The following table gives maximum atomic spin moment and minimum direct gap for 7 crystals that contain manganese, as calculated by the unnamed code at the r2SCAN level. Structure relaxation was carried out with PBE prior to the calculations reported here.

| crystal | max. spin moment of an atom (μB) | minimum direct gap (eV) |
|---|---|---|
| CaMnSe2 (I4_1/amd) | 4.47 | 2.10 |
| CaMnS2 (I4_1/amd) | 4.42 | 2.08 |
| Mn2BiBr (P-6m2) | 4.33 | 0.76 |
| CaMnO2 (I4_1/amd) | 4.27 | 2.56 |
| MnF2 (rutile) | 4.25 | 3.07 |
| MnS (NiAs type) | 4.15 | 1.16 |
| MnRh2O4 (spinel) | 3.97 | 1.19 |

In this table, maximum atomic spin moment does not follow minimum direct gap in any clear way. For CaMnO2 2.56 eV, CaMnS2 2.08 eV, CaMnSe2 2.10 eV, where only one element changes down its group, minimum direct gap does not move in one direction throughout.